Computed minimum direct gaps of crystals that contain hydrogen

For 11 crystals that contain hydrogen, minimum direct gaps were computed with G0W0@PBE, using VASP 6.6.1, and are collected below. For the structures, a prior PBEsol relaxation was used. Unlike the other columns, the mean atomic mass was not obtained from the calculations. It follows from the formula.

```
crystal                    mean atomic mass (u)  minimum direct gap (eV)
LaYH2O4 (Pm)                                 37                      5.8
KHF2 (I4/mcm)                                20                     11.2
Cs2LiAlH6 (Fm-3m)                            31                      4.6
MgZnTl2H6 (Fm-3m)                            50                      1.8
LiHS (Ama2)                                  13                      5.8
RbH (rock salt)                              43                      5.1
YBiH2O4 (Pm)                                 45                      4.3
Ba2H3NO6 (P-62m)                             32                      5.8
RbHO (P2_1/m)                                34                      5.9
CsCaH3 (cubic perovskite)                    35                      5.5
NaH (rock salt)                              12                      7.0
```

Range of minimum direct gap: from 1.8 eV for MgZnTl2H6 up to 11.2 eV for KHF2. Crystals with a higher mean atomic mass tend to have a smaller minimum direct gap, though not in every case. Compared with Cs2LiAlH6, LaYH2O4 has a higher mean atomic mass, 37 u against 31 u, and nevertheless a larger minimum direct gap, 5.8 eV against 4.6 eV.